Calculations with PBE in the unnamed plane-wave code give the electron affinity and ionisation energy of the 10 films with (110) faces that contain selenium shown in the table.

<table>
<tr><th>crystal</th><th>crystal structure</th><th>film</th><th>electron affinity (eV)</th><th>ionisation energy (eV)</th></tr>
<tr><td>Rb2Se(110)</td><td>antifluorite</td><td>5.7 Å</td><td>1.59</td><td>3.159</td></tr>
<tr><td>Pb2SeS(110)</td><td>P4mm</td><td>9.2 Å</td><td>3.66</td><td>4.575</td></tr>
<tr><td>Pb5Se3S2(110)</td><td>C2/m</td><td>8.2 Å</td><td>3.62</td><td>4.680</td></tr>
<tr><td>Pb7SeS6(110)</td><td>C2/m</td><td>8.3 Å</td><td>3.52</td><td>4.744</td></tr>
<tr><td>Pb6Te2SeS3(110)</td><td>P2/m</td><td>7.6 Å</td><td>4.13</td><td>4.890</td></tr>
<tr><td>HgSe(110)</td><td>zinc blende</td><td>15.5 Å</td><td>5.16</td><td>5.286</td></tr>
<tr><td>AlCuSe2(110)</td><td>I-42d</td><td>8.0 Å</td><td>3.89</td><td>5.322</td></tr>
<tr><td>HfPtSe2S2(110)</td><td>Imm2</td><td>10.6 Å</td><td>5.34</td><td>5.600</td></tr>
<tr><td>ZnSe(110)</td><td>zinc blende</td><td>18.3 Å</td><td>4.19</td><td>5.675</td></tr>
<tr><td>SnSe2(110)</td><td>I-42d</td><td>13.4 Å</td><td>4.94</td><td>6.114</td></tr>
</table>

In most cases the electron affinity is larger where the ionisation energy is higher. Although the ionisation energy of Pb7SeS6(110) is higher than that of Pb2SeS(110) (4.744 eV against 4.575 eV), its electron affinity is smaller (3.52 eV against 3.66 eV).

ZnSe(110) and HgSe(110) also depart from the tendency: ZnSe(110) has the higher ionisation energy (5.675 eV against 5.286 eV), yet its electron affinity is smaller (4.19 eV against 5.16 eV). Rb2Se(110) has the smallest electron affinity (1.59 eV), and HfPtSe2S2(110) the largest (5.34 eV).